### Crystals of space group R-3c: lattice parameter c, Debye temperature, bulk modulus and minimum optical phonon frequency

We report here the lattice parameter c, Debye temperature, bulk modulus and minimum optical phonon frequency of 10 crystals of space group R-3c, each calculated with PET-OMat-S in UPET.

```
crystal    c (Å)  elastic Debye temperature (K)  bulk modulus (GPa)  min. optical phonon at Γ (cm⁻¹)
Co3C     13.0671                            488              213.29                            119.6
Al2O3    13.1141                            993              231.82                            290.7
Ru2O3    13.2446                            403              218.27                            182.6
AlBO3    13.8721                            983              199.70                            244.3
GaBO3    14.4061                            717              177.26                            197.3
VBO3     14.7710                            713              186.85                            214.0
Al2S3    16.4352                            541               95.98                            162.3
Ga2S3    16.7936                            295               82.65                             61.4
In2S3    17.8557                            254               69.94                             55.7
Sr3As2   20.7909                            197               30.32                             69.9
```

Crystals with a higher Debye temperature tend to have a higher minimum optical phonon frequency as well. Exceptions do occur. Co3C has a higher Debye temperature than Ru2O3 (488 K against 403 K), yet its minimum optical phonon frequency is lower (119.6 cm⁻¹ against 182.6 cm⁻¹).